## Table of gap between filled and empty levels and substitution energy for gold-doped crystals

Calculated gap between filled and empty levels and substitution energy (method PBE, code CP2K 2026.2) are tabulated for 7 gold-doped crystals.

```
crystal   crystal structure                             defect  gap between filled and empty levels (eV)  substitution energy (eV)
MgRh2O4              spinel         Au-doped, cell of 56 atoms                                      0.00                      5.61
MgSn2O3              P2_1/m         Au-doped, cell of 24 atoms                                      0.49                      5.42
Zn2SiO4               I-42d         Au-doped, cell of 28 atoms                                      0.43                      4.58
CoSi                  P2_13         Au-doped, cell of 32 atoms                                      0.00                      2.56
CdZnS2                P-4m2         Au-doped, cell of 32 atoms                                      0.00                      2.30
HgSO4                     –  Au-doped, sheet, cell of 24 atoms                                      0.55                      1.76
ZnHg2Te3                 C2         Au-doped, cell of 24 atoms                                      0.00                      0.51
```

Substitution energy and gap between filled and empty levels show no consistent trend with respect to each other here. Of all entries, the substitution energy is highest for Au-doped MgRh2O4, at 5.61 eV, and lowest for Au-doped ZnHg2Te3, at 0.51 eV.

Neutral defects only. The reference for exchanged atoms is the pure elements.